The table below gives the maximum zone-centre phonon frequency without LO shift and formation energy of 7 crystals of four elements, as calculated with PBEsol in GPAW.

| crystal | structure | max. phonon at Γ, no LO shift (cm⁻¹) | formation energy (eV/atom) |
|---|---|---|---|
| KAgMo2C2 | P-6m2 | 623.27 | 0.525 |
| AuAsPI | Pmm2 | 280.09 | 0.261 |
| InBAsP | R3m | 713.10 | 0.123 |
| In3SbAsP | P3m1 | 303.28 | -0.132 |
| Al3Ga3SbAs5 | P3m1 | 369.96 | -0.321 |
| BaAlSiH | P3m1 | 1231.18 | -0.479 |
| ZnCdHgS3 | P3m1 | 322.07 | -0.533 |

The formation energy ranges from -0.533 eV/atom for ZnCdHgS3 to 0.525 eV/atom for KAgMo2C2. In this table, the maximum zone-centre phonon frequency without LO shift does not follow the formation energy in any clear way.